Computed change in volume per atom, distance to the site's neighbours and density of states near the Fermi level of point defects in crystals that contain tantalum

The change in volume per atom, distance to the site's neighbours and density of states near the Fermi level shown in the table for 20 point defects in crystals that contain tantalum are not measured but computed, using r2SCAN as implemented in VASP.

```
crystal      crystal structure                                         defect  change in volume (%)  mean distance to neighbours (Å)  DOS within 0.4 eV of the Fermi level (states/eV per atom)
Hf3TaNb2N6                P3m1                                        16.7% S                   7.6                            2.582                                                       0.31
Ta2Si                   I4/mcm                                         25% Sn                   5.3                            2.746                                                       0.55
TaNbCN                    P3m1                                         25% Zr                   1.7                            2.272                                                       0.39
TaMoCN                    P3m1                                          25% B                   1.3                            2.279                                                       0.42
Ta                         bcc                      Y-doped, cell of 32 atoms                   1.3                            2.965                                                       1.26
TaWSi4                    C2/m                                       16.7% Nb                   0.7                            2.659                                                       0.23
Ta2NbSi6                  C222                     Hf-doped, cell of 36 atoms                   0.7                            2.728                                                       0.28
TaNbRu6                 P4/mmm                     Ag-doped, cell of 32 atoms                   0.5                            2.790                                                       1.03
ZrTa5C6                  P-3m1                                       6.67% Sc                   0.4                            2.277                                                       0.27
Ta3NbC2                   P2/m                                        6.25% B                   0.4                            2.221                                                       0.28
Ta2AsP                    Imm2  20% Si, −1% biaxial strain in the (001) plane                   0.2                            2.567                                                       0.23
TaRu                      R-3m                     Nb-doped, cell of 32 atoms                   0.0                            2.872                                                       0.95
TaMoN2                     P-6                                       16.7% Nb                   0.0                            2.167                                                       0.50
Zr3Ta3Al2C4              P-3m1                                        8.33% N                  -0.5                            2.258                                                       0.31
TaSiAs                  P4/nmm                     Mn-doped, cell of 24 atoms                  -0.5                            2.665                                                       0.23
TaAl3                   I4/mmm                     Mo-doped, cell of 36 atoms                  -0.6                            2.801                                                       0.18
TaCo3               Cu3Au type                                          25% W                  -0.9                            2.518                                                       0.79
TaPbS2                P6_3/mmc                                        6.25% O                  -1.0                            2.091                                                       0.27
TaW2MoN4                 P-3m1                      V-doped, cell of 32 atoms                  -1.1                            2.155                                                       0.43
TaSiC2                    P3m1                      V-doped, cell of 36 atoms                  -1.2                            1.992                                                       0.39
```

For this set of crystals, the change in volume per atom and the density of states near the Fermi level vary largely independently of one another. The density of states near the Fermi level ranges from 0.18 states/eV per atom for Mo-doped TaAl3 up to 1.26 states/eV per atom for Y-doped Ta, so these two crystals mark the lowest and the highest density of states near the Fermi level in the table.